**Point defects in crystals that contain iron compared by change in volume per atom and distance to the site's neighbours**

The table lists the change in volume per atom and distance to the site's neighbours of 7 point defects in crystals that contain iron, calculated with LDA in VASP 6.6.1.

| crystal | crystal structure | defect | change in volume (%) | mean distance to neighbours (Å) |
|---|---|---|---|---|
| Fe2CoNiB4 | Pm | 6.25% Al | 3.472 | 2.19 |
| TiFeCoRe | P4mm | 25% Hf | 2.071 | 2.79 |
| FeS2 | Pnnm | Cl-doped, cell of 24 atoms | 1.483 | 2.31 |
| Fe2CoNi | P4/mmm | 12.5% Li | -0.105 | 2.55 |
| Fe5SiB2 | I4/mcm | 10% Mn | -0.333 | 2.16 |
| Ba2TaFeO6 | P4/mmm | 8.33% H | -0.400 | 2.09 |
| Li3FeF6 | P-31m | 5.56% O | -1.134 | 1.99 |

The smallest change in volume per atom belongs to Li3FeF6 with 5.56% O (-1.134 %), the largest change in volume per atom to Fe2CoNiB4 with 6.25% Al (3.472 %). The change in volume per atom and the distance to the site's neighbours tend to rise together: a larger change in volume per atom usually comes with a larger distance to the site's neighbours. Fe2CoNiB4 with 6.25% Al runs against this tendency: its change in volume per atom is larger than that of Fe2CoNi with 12.5% Li (3.472 % against -0.105 %), yet its distance to the site's neighbours is smaller (2.19 Å against 2.55 Å).